### Calculated density of states near the Fermi level and volume per atom of crystals of space group R-3m

Listed below are 9 crystals of space group R-3m together with their density of states near the Fermi level and volume per atom. All values were calculated with PBEsol using VASP 6.6.1.

```
crystal   DOS within 0.2 eV of the Fermi level (states/eV per atom)  volume per atom (Å³)
TiTa                                                            1.5                 17.41
YZr2                                                            1.4                 24.74
TiNbGe2                                                         0.6                 17.16
Hf3V2N5                                                         0.5                 10.23
Nb5CN4                                                          0.4                 10.61
Hf5Si4N                                                         0.4                 16.94
Na6TeC                                                          0.4                 27.42
GeSn                                                            0.2                 28.58
Zr3Hf2C5                                                        0.1                 12.53
```

The volume per atom of GeSn, 28.58 Å³, is the largest value in the table. At the other end, 10.23 Å³ is obtained for Hf3V2N5. In this table, volume per atom and density of states near the Fermi level do not appear to be related in any clear way.

For TiTa and TiNbGe2, almost equal values of volume per atom are found, 17.41 Å³ and 17.16 Å³, while the density of states near the Fermi level differs clearly: 1.5 states/eV per atom against 0.6 states/eV per atom. Among the listed crystals, 3 contain nitrogen. Their mean volume per atom is 12.59 Å³, against 21.31 Å³ for the others.